I used VASP 6.6.1 with PBEsol (shifted to the HSE06 gap) to calculate the refractive index at 589 nm, extinction coefficient at 193 nm, onset of strong absorption and refractive index at 193 nm for 13 crystals of four elements. The table gives the values I obtained.

```
crystal             refractive index at 589 nm  extinction coefficient at 193 nm  onset of absorption above 10 per μm (eV)  refractive index at 193 nm
AlGaSbAs (Pmm2)                           3.98                             2.836                                     2.271                       1.174
ZrZnCu2Se4 (I-42m)                        3.45                             1.876                                     2.630                       2.178
AlAg2BS4 (I-4)                            2.61                             1.814                                     4.191                       2.708
Na2AlBS4 (I-4)                            2.22                             1.457                                     5.361                       3.439
ZrZnAg2Se4 (I-42m)                        3.11                             1.250                                     2.886                       1.797
ZrWMoO8 (Cm)                              2.09                             1.152                                     4.610                       2.045
Lu2NbVO8 (C2)                             2.30                             1.033                                     4.602                       2.845
LaAl2BiO6 (P-3m1)                         2.14                             0.981                                     5.071                       2.527
LaScAl2O6 (P-3m1)                         1.99                             0.515                                     5.642                       2.650
KNa3H4S4 (P1)                             1.67                             0.340                                     5.497                       2.245
LaLuAl2O6 (P-3m1)                         1.94                             0.219                                     6.155                       2.401
LaLu2YO6 (Pmn2_1)                         2.06                             0.012                                     6.608                       2.742
LaLu4Y3O12 (Pm)                           2.05                             0.002                                     6.677                       2.660
```

In general I found that a higher onset of strong absorption goes together with a lower extinction coefficient at 193 nm, but not in every case. An example that breaks the pattern is Na2AlBS4 compared with Lu2NbVO8. Its onset of strong absorption (5.361 eV) is higher than that of Lu2NbVO8 (4.602 eV), and still its extinction coefficient at 193 nm (1.457) is higher than the 1.033 of Lu2NbVO8.

The 5 crystals that contain lanthanum have a mean onset of strong absorption of 6.031 eV, while the others have a mean of 4.006 eV. Of all the crystals in the table, LaLu4Y3O12 has the highest onset of strong absorption (6.677 eV) and AlGaSbAs the lowest (2.271 eV).